Listed below are 10 rhenium-doped crystals. For each, the substitution energy, distance to the site's neighbours, gap between filled and empty levels and maximum atomic spin moment were obtained by calculation with r2SCAN in the unnamed plane-wave code.

| crystal | crystal structure | defect | substitution energy (eV) | mean distance to neighbours (Å) | gap between filled and empty levels (eV) | max. spin moment of an atom (μB) |
|---|---|---|---|---|---|---|
| Cu2ZnSnSe4 | I-4 | Re-doped, cell of 40 atoms | 2.425 | 2.3944 | 0.00 | 0.60 |
| CdAs2 | I4_122 | Re-doped, cell of 24 atoms | 3.611 | 2.4581 | 0.00 | 0.54 |
| Rb3Cr2Cl9 | P6_3/mmc | Re-doped, cell of 28 atoms | 3.606 | 2.3962 | 0.55 | 2.65 |
| Si3N4 | P31c | Re-doped, cell of 28 atoms | 5.793 | 1.9539 | 0.67 | 0.48 |
| ZnTe | zinc blende | Re-doped, cell of 32 atoms | 4.758 | 2.5969 | 0.00 | 0.60 |
| Ge | diamond | Re-doped, cell of 32 atoms | 3.108 | 2.4128 | 0.00 | 0.57 |
| ZnS | P6_3mc | Re-doped, cell of 48 atoms | 4.829 | 2.3182 | 0.55 | 0.47 |
| GeTe | R3m | Re-doped, cell of 54 atoms | 2.714 | 2.7817 | 0.20 | 0.68 |
| Ta3N5 | Cmcm | Re-doped, cell of 48 atoms | 4.497 | 2.0724 | 0.37 | 0.88 |
| SnS | Pnma | Re-doped, cell of 32 atoms | 3.546 | 2.3726 | 0.21 | 0.70 |

The gap between filled and empty levels and the distance to the site's neighbours tend to move in opposite directions across the table. An exception is Re-doped GeTe compared with Re-doped Cu2ZnSnSe4. Although Re-doped GeTe has the larger gap between filled and empty levels, 0.20 eV against 0.00 eV, its distance to the site's neighbours of 2.7817 Å is larger than the 2.3944 Å of Re-doped Cu2ZnSnSe4. All defects considered are neutral. Their energies are given for exchange of atoms with the pure elements.